Maximum gap near the Fermi level and change in volume per atom across a set of point defects in crystals that contain silicon

The table covers 6 point defects in crystals that contain silicon. For each one it lists the maximum gap near the Fermi level and change in volume per atom, as calculated in CP2K with LDA.

| crystal | crystal structure | defect | max. gap near the Fermi level (eV) | change in volume (%) |
|---|---|---|---|---|
| SiGeO4 | Cmmm | Ga-doped, cell of 24 atoms | 3.16 | 3.590 |
| Si3GeO8 | Immm | Sb-doped, cell of 48 atoms | 2.31 | 3.197 |
| SiGe | zinc blende | B-doped, cell of 32 atoms | 0.44 | -2.655 |
| SiGe2Sn | I-42d | Sb-doped, cell of 32 atoms | 0.32 | 2.108 |
| Si3Ge4Sn | Amm2 | Sb-doped, −2% biaxial strain in the (001) plane, cell of 32 atoms | 0.28 | -0.307 |
| Si5Ge3 | P3m1 | B-doped, cell of 32 atoms | 0.25 | -2.682 |

As a rule, the crystals with a larger change in volume per atom also have a larger maximum gap near the Fermi level, though the rule is not strict. The tendency does not hold everywhere. Take Sb-doped SiGe2Sn and B-doped SiGe: Sb-doped SiGe2Sn has the larger change in volume per atom, 2.108 % against -2.655 %, but its maximum gap near the Fermi level of 0.32 eV is smaller than the 0.44 eV of B-doped SiGe. The change in volume per atom runs from -2.682 % for B-doped Si5Ge3 up to 3.590 % for Ga-doped SiGeO4.